Crystals of space group Pmm2 compared by density and mean nearest-neighbour distance

PBEsol calculations in SIESTA gave the density and mean nearest-neighbour distance listed here for 12 crystals of space group Pmm2. No calculation is needed for the mean atomic mass: the formula gives it.

```
crystal       mean atomic mass (u)  density (g/cm³)  mean nearest-neighbour distance (Å)
MgCdSeS                      61.94            4.052                                 2.51
MgZn3O4                      35.56            4.970                                 1.97
Sr2Cu2SiGe                   67.17            4.980                                 2.67
AlGa2InSb4                   96.04            5.204                                 2.69
Al5NiAg2                     51.17            5.550                                 2.60
Nb4Zn3Al6Si3                 50.87            5.633                                 2.62
Sr2Ag2SiGe                   81.95            5.765                                 2.84
BaZr2SnO6                    53.45            6.089                                 2.17
CdHgTeS                     118.16            6.601                                 2.63
AlNi2Cu                      51.98            7.595                                 2.47
Sr2Au2SiGe                  111.65            7.655                                 2.77
AgAuHg2                     176.50           15.843                                 2.95
```

The mean nearest-neighbour distance is largest for AgAuHg2, at 2.95 Å, and smallest for MgZn3O4, at 1.97 Å. The mean atomic mass mostly rises with the mean nearest-neighbour distance: a larger mean nearest-neighbour distance tends to come with a higher mean atomic mass. Compare Nb4Zn3Al6Si3 and BaZr2SnO6: the mean nearest-neighbour distance is 2.62 Å against 2.17 Å, so larger for Nb4Zn3Al6Si3, but the mean atomic mass of Nb4Zn3Al6Si3, 50.87 u, is lower than the 53.45 u of BaZr2SnO6. Going down the group, the mean nearest-neighbour distance does not change monotonically: Sr2Cu2SiGe 2.67 Å, Sr2Ag2SiGe 2.84 Å, Sr2Au2SiGe 2.77 Å.

Not all of these crystals need be makeable: such calculations do not show this, and some exist only on paper.